Computed maximum atomic spin moment and density of states near the Fermi level of crystals of space group P3m1

The table below lists the maximum atomic spin moment and density of states near the Fermi level of 11 crystals of space group P3m1, calculated with r2SCAN in the unnamed code. Note the two steps: the structures were relaxed with PBEsol, and the properties were calculated afterwards with a different method.

| crystal | max. spin moment of an atom (μB) | DOS within 0.2 eV of the Fermi level (states/eV per atom) |
|---|---|---|
| CoCuAg | 2.001 | 0.590 |
| GaCuO2 | 0.153 | 0.331 |
| MgZnCuO3 | 0.630 | 0.406 |
| CoCu2Ag | 2.019 | 0.461 |
| MnFeCo4Ni2 | 3.074 | 0.659 |
| In2Co2Au | 1.607 | 0.617 |
| FeNiCu | 2.822 | 0.621 |
| CoRu6Mo3 | 1.823 | 0.893 |
| Mn3Co2PtSb3 | 3.736 | 0.457 |
| Mn3Ni2PtSb3 | 3.894 | 0.271 |
| TiCo2Cu | 1.898 | 0.617 |

If you sort the crystals by maximum atomic spin moment, the density of states near the Fermi level column shows no clear pattern. Averaged over the 3 crystals that contain manganese, the maximum atomic spin moment comes to 3.568 μB. The other crystals average 1.619 μB.